## Point defects in crystals that contain niobium, change in volume per atom and density of states near the Fermi level

This page lists the change in volume per atom and density of states near the Fermi level of 13 point defects in crystals that contain niobium. I calculated all values with PBE+D3(BJ) in VASP 6.6.1.

```
crystal	crystal structure	defect	change in volume (%)	DOS within 0.4 eV of the Fermi level (states/eV per atom)
TaNbTe2Se2	P-6m2	25% In	2.7	0.69
NbVS4	P-6m2	Co-doped, cell of 24 atoms	-1.6	0.57
Nb3VTe4Se4	P3m1	25% I	1.0	0.57
TaNbSe3S	P3m1	Lu-doped, cell of 24 atoms	2.8	0.56
TaNb3Se4S4	P3m1	25% N	-4.1	0.56
NbSeS	R3m	14.3% P	1.8	0.50
TaNbS4	P-3m1	4.17% Br	1.2	0.48
Ta3NbS8	C2/m	6.25% P	0.1	0.44
NbMoSe4	P-6m2	6.25% As	-1.1	0.41
ZrNbMo2S8	P3m1	In-doped, cell of 36 atoms	2.3	0.41
NbWSe2S2	P-6m2	25% As	-1.1	0.41
NbSn3Se2S6	P-3m1	Br-doped, cell of 36 atoms	0.8	0.29
ZrHfNbS6	Cm	5.56% P	-0.1	0.26
```

In this set, density of states near the Fermi level and change in volume per atom do not seem to be related in any clear way. For Nb3VTe4Se4 with 25% I the density of states near the Fermi level is 0.57 states/eV per atom and for TaNb3Se4S4 with 25% N it is 0.56 states/eV per atom, nearly the same, while the change in volume per atom is 1.0 % for Nb3VTe4Se4 with 25% I and −4.1 % for TaNb3Se4S4 with 25% N.